Band gaps across a set of crystals of space group I4/mmm

We calculated the band gaps of 7 crystals of space group I4/mmm with HSE06, running the calculations in VASP 6.6.1. The table gathers the results. Before these calculations, the crystal structures had been relaxed with a different method, r2SCAN+D3(BJ). The mean atomic mass was not calculated in the usual sense. You can get it from the formula alone.

```
crystal  mean atomic mass (u)  band gap (eV)
Ti2CS2                     34           0.00
Sn2CS2                     63           0.00
Hf2CS2                     87           0.00
HgF                       110           1.89
HgCl                      118           3.32
HgBr                      140           2.76
HgI                       164           2.25
```

There is a tendency here, though not a strict law. A higher mean atomic mass generally goes with a larger band gap. HgI and HgCl run against this tendency. HgI has the higher mean atomic mass of the two (164 u and 118 u), while its band gap is smaller (2.25 eV and 3.32 eV). In HgF 1.89 eV, HgCl 3.32 eV, HgBr 2.76 eV, HgI 2.25 eV, a single element moves down its group at each step, yet the band gap goes up at some steps and down at others. The 3 crystals that contain sulfur have a mean band gap of 0.00 eV. For the others the mean is 2.55 eV.